## Calculated formation energy, isotopically pure lattice thermal conductivity at 300 K and static permittivity for crystals that contain tin

This table gives 8 crystals that contain tin with their formation energy, isotopically pure lattice thermal conductivity at 300 K and static permittivity, calculated in the unnamed plane-wave code with PBEsol.

| crystal | formation energy (eV/atom) | lattice thermal conductivity at 300 K, single isotopes (W/(m K)) | static relative permittivity |
|---|---|---|---|
| HfSiSn2O8 (Cmmm) | -2.352 | 11 | 24.5 |
| Si3SnO8 (C2/m) | -2.430 | 19 | 13.8 |
| Hf2SiSnO8 (Immm) | -2.791 | 12 | 21.3 |
| Ba3HfSn2O9 (P-3m1) | -2.695 | 5 | 24.8 |
| Ba2TiSnO6 (Fm-3m) | -2.772 | 7 | 32.2 |
| HfSn3O8 (C222) | -2.118 | 15 | 10.2 |
| HfGe2SnO8 (I-4) | -2.151 | 6 | 18.3 |
| Ge5SnN8 (R-3m) | -0.019 | 33 | 16.7 |

Static permittivity tends to be lower where isotopically pure lattice thermal conductivity at 300 K is higher. One exception: the isotopically pure lattice thermal conductivity at 300 K of HfSiSn2O8 is higher than that of HfGe2SnO8, 11 W/(m K) against 6 W/(m K), yet its static permittivity, 24.5, is higher than 18.3. The highest static permittivity belongs to Ba2TiSnO6 (32.2), the lowest static permittivity to HfSn3O8 (10.2).